Below are 18 crystals of three elements with their effective hole mass, band gap and effective electron mass. The values come from PBE calculations run in CP2K.

| crystal | structure | hole mass (mₑ) | band gap (eV) | electron mass (mₑ) |
|---|---|---|---|---|
| SiCO4 | P2_1 | 2.674 | 5.8 | 1.005 |
| Ce3ZrO8 | Pm-3m | 2.479 | 1.9 | 6.242 |
| Cr2CdS4 | spinel | 1.749 | 0.8 | 0.249 |
| SiSn3O8 | P2/m | 1.744 | 0.9 | 0.189 |
| TiSiC2 | R3m | 1.423 | 1.3 | 0.799 |
| ZnGeO2 | Pmn2_1 | 1.291 | 1.7 | 0.545 |
| RbBSe3 | P2_1/c | 1.284 | 1.4 | 0.831 |
| BiSbS3 | C2 | 0.854 | 1.0 | 0.492 |
| MgZnO2 | P-4m2 | 0.743 | 1.7 | 0.243 |
| BiSbO4 | Cmmm | 0.727 | 0.4 | 0.371 |
| MnZn4S5 | P6_3mc | 0.693 | 0.7 | 2.348 |
| LiVS3 | R3c | 0.670 | 0.4 | 1.212 |
| ZrHfS4 | Imma | 0.489 | 0.5 | 0.306 |
| Sr4SeS3 | Pm-3m | 0.484 | 2.4 | 0.394 |
| GaAlP2 | P-4m2 | 0.273 | 1.7 | 0.189 |
| Al4As3P | I-42m | 0.256 | 1.6 | 0.397 |
| Ga4InP5 | R3m | 0.217 | 0.9 | 0.079 |
| MnCdTe2 | Pmn2_1 | 0.208 | 0.6 | 1.018 |

The effective electron mass and the effective hole mass show no clear relation in this table. The effective electron mass of SiCO4 is 1.005 mₑ, close to the 1.018 mₑ of MnCdTe2. The effective hole mass, however, is 2.674 mₑ for SiCO4 and 0.208 mₑ for MnCdTe2.